# Calculated mean nearest-neighbour distance and density of crystals that contain oxygen

For 16 crystals that contain oxygen, the mean nearest-neighbour distance and density below were calculated with PBE in Quantum ESPRESSO 7.5. The mean atomic mass needs no calculation of the crystal. The formula gives it.

| crystal | mean atomic mass (u) | mean nearest-neighbour distance (Å) | density (g/cm³) |
|---|---|---|---|
| AlH3O3 (P2_12_12_1) | 11.14 | 1.1342 | 2.7 |
| Ti3GeO8 (C2) | 28.69 | 1.7866 | 2.0 |
| VInO4 (P2/c) | 38.29 | 1.8471 | 5.6 |
| HfNb2O6 (C222) | 51.14 | 1.9162 | 3.5 |
| SnSiO3 (R32) | 38.96 | 1.9349 | 5.6 |
| BaTiAl2O6 (R-3) | 33.52 | 1.9824 | 4.1 |
| MnNi6O8 (R-3m) | 35.67 | 1.9995 | 6.2 |
| MgZnO2 (P4/nmm) | 30.42 | 2.0615 | 3.3 |
| ScAlBi2O6 (P4/mmm) | 58.59 | 2.0798 | 8.0 |
| LaFeO3 (R-3c) | 48.55 | 2.0917 | 6.6 |
| SrCaPt3O8 (R3m) | 64.69 | 2.0971 | 7.6 |
| KHf2AlO6 (P4/mmm) | 51.91 | 2.1731 | 6.4 |
| BaZrO2 (R3m) | 65.14 | 2.1813 | 5.2 |
| BaSrIrO4 (I4mm) | 68.74 | 2.1873 | 7.6 |
| TaSO (Cmmm) | 76.34 | 2.1911 | 8.1 |
| BaPbO3 (I4/mcm) | 78.51 | 2.3236 | 7.9 |

Where the density is higher, the mean atomic mass tends to be higher as well. The tendency does not hold for LaFeO3 against BaZrO2. With a density of 6.6 g/cm³ against 5.2 g/cm³, LaFeO3 still has a mean atomic mass of 48.55 u, which is lower than the 65.14 u of BaZrO2. Compare the volumes per atom: 20.9 Å³ for BaZrO2, 12.3 Å³ for LaFeO3. The extra room taken by each atom explains why BaZrO2 is less dense despite its heavier atoms. The density ranges from 2.0 g/cm³ for Ti3GeO8 to 8.1 g/cm³ for TaSO.